## Computed density and volume per atom for crystals that contain germanium

The table lists the density and volume per atom of 14 crystals that contain germanium, calculated with PBE in VASP.

| crystal | structure | density (g/cm³) | volume per atom (Å³) |
|---|---|---|---|
| GeSnP6 | P6/mmm | 2.15 | 36.33 |
| GeCl3 | I4/mmm | 3.01 | 24.69 |
| Si3Ge | Pmm2 | 3.08 | 21.16 |
| Li4TmGe | Pmmm | 3.46 | 21.54 |
| Cs3Ge | I4/mmm | 3.84 | 50.99 |
| GeSe2 | P4_2/nmc | 4.44 | 28.76 |
| Ge7Sn | P6_3mc | 5.12 | 25.41 |
| GeSn2O2 | P6mm | 5.84 | 19.46 |
| Ge3N | P6_3/mcm | 5.87 | 16.41 |
| ZrTi3Ge8 | C222 | 6.72 | 16.79 |
| Zr6RuGe | Pm-3 | 7.41 | 20.19 |
| CoGe | P2_13 | 8.77 | 12.46 |
| PtGe | CsCl type | 13.74 | 16.18 |
| W4Ge | Im-3m | 14.24 | 18.85 |

Among these crystals, the density is highest for W4Ge (14.24 g/cm³) and lowest for GeSnP6 (2.15 g/cm³). Crystals with a larger volume per atom tend to have a lower density. One departure from this trend concerns Cs3Ge and GeCl3. Although the volume per atom of Cs3Ge is larger (50.99 Å³ versus 24.69 Å³), its density is higher (3.84 g/cm³ versus 3.01 g/cm³). Density is mean atomic mass divided by volume per atom, so the heavier atoms of Cs3Ge (117.84 u on average, against 44.75 u for GeCl3) make it denser than GeCl3 even though each of its atoms occupies more volume. Although the volume per atom is almost equal for the two crystals (16.41 Å³ for Ge3N, 16.18 Å³ for PtGe), they differ clearly in density (5.87 g/cm³ against 13.74 g/cm³).